## Computed outward shift of the neighbours, defect formation energy and maximum shift of a host atom: point defects in crystals that contain gallium

We calculated the outward shift of the neighbours, defect formation energy and maximum shift of a host atom for 8 point defects in crystals that contain gallium and collected the results in the table below. The method was PET-MAD-S 1.6+D3(BJ), and the program was UPET.

\begin{tabular}{lrrrrr}
\hline
crystal & crystal structure & defect & mean outward shift of neighbours (Å) & defect formation energy (eV) & max. shift of a host atom (Å) \\
\hline
Ga3InTeSe3 & P1 & Se-on-Te antisite (site 1 of 2), cell of 32 atoms & -0.055 & -0.48 & 0.069 \\
AlGa2As2P & P3m1 & Al-on-As antisite (next to 3 Al and 1 Ga), cell of 24 atoms & 0.076 & 3.92 & 0.093 \\
GaCuSe2 & I-42d & Cu vacancy, cell of 31 atoms & -0.120 & 0.18 & 0.126 \\
AlGaIn2SbAs3 & Pm & As-on-In antisite (next to 2 As and 2 Sb), cell of 32 atoms & -0.074 & 1.33 & 0.138 \\
YSc2GaN4 & R3m & Y vacancy, cell of 31 atoms & 0.103 & 8.00 & 0.139 \\
Ga4Te2SeS & P3m1 & Ga-on-Te antisite (site 1 of 2), cell of 32 atoms & -0.298 & 2.82 & 0.318 \\
GaSb & zinc blende & Ga vacancy, cell of 31 atoms & -0.325 & 2.26 & 0.325 \\
Ga8Se5S3 & P3m1 & Se vacancy (site 2 of 5), cell of 47 atoms & -0.332 & 3.12 & 0.337 \\
\hline
\end{tabular}

The largest maximum shift of a host atom in the table belonged to the Se vacancy in Ga8Se5S3, with 0.337 Å, and the smallest to the Se-on-Te antisite in Ga3InTeSe3, with 0.069 Å. Next we compared the maximum shift of a host atom with the outward shift of the neighbours. Crystals with a larger maximum shift of a host atom mostly had a smaller outward shift of the neighbours, though not in every case. Not all crystals followed this. Compared with the Se-on-Te antisite in Ga3InTeSe3, the Y vacancy in YSc2GaN4 had a larger maximum shift of a host atom, 0.139 Å against 0.069 Å, and still a larger outward shift of the neighbours, 0.103 Å against -0.055 Å. The As-on-In antisite in AlGaIn2SbAs3 and the Y vacancy in YSc2GaN4 had nearly the same maximum shift of a host atom (0.138 Å and 0.139 Å), but their outward shift of the neighbours differed clearly: -0.074 Å against 0.103 Å. The defects we considered were neutral. Their energies referred to atoms exchanged with the pure elements.